# Calculated band gaps for crystals of space group I4mm

We calculated the band gaps of 9 crystals of space group I4mm with PBE0, using VASP. The results are summarized in the table. These calculations start from structures that had already been relaxed with PBE. The mean atomic mass comes from the formula of each crystal rather than from the calculations.

| crystal | band gap (eV) | mean atomic mass (u) |
|---|---|---|
| BaTi2PbO6 | 4.456 | 53.6 |
| MgTi2PbO6 | 4.354 | 42.3 |
| TaSbO5 | 4.253 | 54.7 |
| Ba3Ti4PbO12 | 4.201 | 50.1 |
| CaTi2PbO6 | 4.126 | 43.9 |
| SrTi2PbO6 | 4.026 | 48.7 |
| BaTi4Pb3O12 | 3.958 | 57.1 |
| Ti2GePbO6 | 3.753 | 47.2 |
| YAlInN3 | 2.547 | 45.5 |

The mean atomic mass does not follow the band gap in any clear way across this set. The band gap ranges from 2.547 eV for YAlInN3 to 4.456 eV for BaTi2PbO6. Consider MgTi2PbO6 4.354 eV, CaTi2PbO6 4.126 eV, SrTi2PbO6 4.026 eV, BaTi2PbO6 4.456 eV. A single element moves down its group, yet the band gap does not change in one direction only.